## Table of formation energy, density and volume per atom for crystals of space group I4mm

Calculated quantities: formation energy, density and volume per atom. Set: 14 crystals of space group I4mm. Method: PET-OMat-S. Program: UPET 0.3.1. Mean atomic masses are obtained from the formulas, not from the calculations.

\begin{tabular}{lrrrr}
\hline
crystal & formation energy (eV/atom) & density (g/cm³) & volume per atom (Å³) & mean atomic mass (u) \\
\hline
VCoNiSi6 & -0.3091 & 4.52 & 13.748 & 37 \\
LaScAlN3 & -1.2097 & 5.22 & 13.404 & 42 \\
VMoS5 & -0.2075 & 2.38 & 30.593 & 44 \\
CoNiIrSi6 & -0.4386 & 6.36 & 13.870 & 53 \\
Al3NiW & -0.1696 & 7.58 & 14.174 & 65 \\
TiNbCu3 & 0.0210 & 7.74 & 14.226 & 66 \\
BaFe2AsP & -0.6746 & 6.14 & 19.183 & 71 \\
WMo3Si4Ge4 & -0.2286 & 8.36 & 14.471 & 73 \\
Zn2FeRu3Ge2 & -0.0522 & 9.64 & 13.679 & 79 \\
BaZn3Ga & -0.2617 & 5.88 & 22.764 & 81 \\
BaNi2GeSn & -0.4047 & 6.69 & 22.152 & 89 \\
Sc2Hf2CuAg3 & -0.1003 & 8.93 & 19.379 & 104 \\
SrAg2BiP & -0.3390 & 7.29 & 24.762 & 109 \\
InCu2AuSn2 & -0.0296 & 9.33 & 20.052 & 113 \\
\hline
\end{tabular}

- The highest density in the table belongs to Zn2FeRu3Ge2 (9.64 g/cm³), the lowest to VMoS5 (2.38 g/cm³).
- The data show a tendency for a higher density to go with a higher mean atomic mass.
- Al3NiW and BaZn3Ga deviate from this tendency. Al3NiW has the higher density of the two (7.58 g/cm³ against 5.88 g/cm³), yet its mean atomic mass is lower than that of BaZn3Ga (65 u against 81 u).
- BaZn3Ga is less dense than Al3NiW although its atoms are heavier. The reason is the larger volume per atom of BaZn3Ga: 22.764 Å³ against 14.174 Å³. Since density is mean atomic mass divided by volume per atom, the larger volume more than offsets the higher mass.
- The comparison of Zn2FeRu3Ge2 with SrAg2BiP gives a further deviation. Although the density of Zn2FeRu3Ge2 is higher (9.64 g/cm³ against 7.29 g/cm³), the mean atomic mass of Zn2FeRu3Ge2 is lower (79 u against 109 u).
- The lower density of SrAg2BiP, relative to Zn2FeRu3Ge2, is explained by volume alone. Its atoms occupy 24.762 Å³ each against 13.679 Å³, which more than compensates for their higher mass.
- The 3 crystals that contain copper have a mean density of 8.67 g/cm³. The others have a mean of 6.37 g/cm³.